### Table of density of states near the Fermi level and volume per atom for crystals of space group P-4m2

Calculations with GFN1-xTB in tblite gave the density of states near the Fermi level and volume per atom of 6 crystals of space group P-4m2, which are listed in the table.

| crystal | DOS within 0.2 eV of the Fermi level (states/eV per atom) | volume per atom (Å³) |
|---|---|---|
| TaSi3Ge4 | 0.9 | 22.52 |
| NbSi3C4 | 0.6 | 11.95 |
| B3SbP4 | 0.2 | 14.39 |
| Si2GeC | 0.1 | 16.31 |
| Ge3C | 0.1 | 18.28 |
| InB3P4 | 0.0 | 15.03 |

The table showed no evident trend linking the density of states near the Fermi level to the volume per atom. The mean density of states near the Fermi level was 0.5 states/eV per atom for the 3 crystals that contain silicon and 0.1 states/eV per atom for the rest.